For 9 crystals of space group Pmm2, we calculated the density and mean nearest-neighbour distance with PBE+D3(BJ), using VASP. The results are collected in the table. Keep in mind that the mean atomic mass is given by the formula. It is not an output of the calculations.

| crystal | density (g/cm³) | mean atomic mass (u) | mean nearest-neighbour distance (Å) |
|---|---|---|---|
| AlB3P4 | 2.245 | 22.9 | 1.9119 |
| InB7N8 | 3.046 | 18.9 | 1.5024 |
| YAl3B4N8 | 3.200 | 20.3 | 1.6000 |
| Ca2MgCdF8 | 4.015 | 30.7 | 2.2479 |
| VCuPCl | 5.034 | 45.2 | 2.4282 |
| CdHg3I3Br5 | 5.767 | 124.5 | 2.7059 |
| ZrMoPBr | 6.693 | 74.5 | 2.5693 |
| NbWTeS3 | 7.043 | 83.4 | 2.4772 |
| HfNbGe2O8 | 7.083 | 45.4 | 1.9448 |

The largest mean nearest-neighbour distance in the table belongs to CdHg3I3Br5 and the smallest mean nearest-neighbour distance to InB7N8. In most cases, the crystals whose mean atomic mass is higher are also those whose mean nearest-neighbour distance is larger. One exception is NbWTeS3, whose mean atomic mass of 83.4 u is higher than the 74.5 u of ZrMoPBr, whilst its mean nearest-neighbour distance, 2.4772 Å, is smaller than 2.5693 Å.

Whether all of these crystals can be made is not something these calculations can show. Some exist only as computed structures.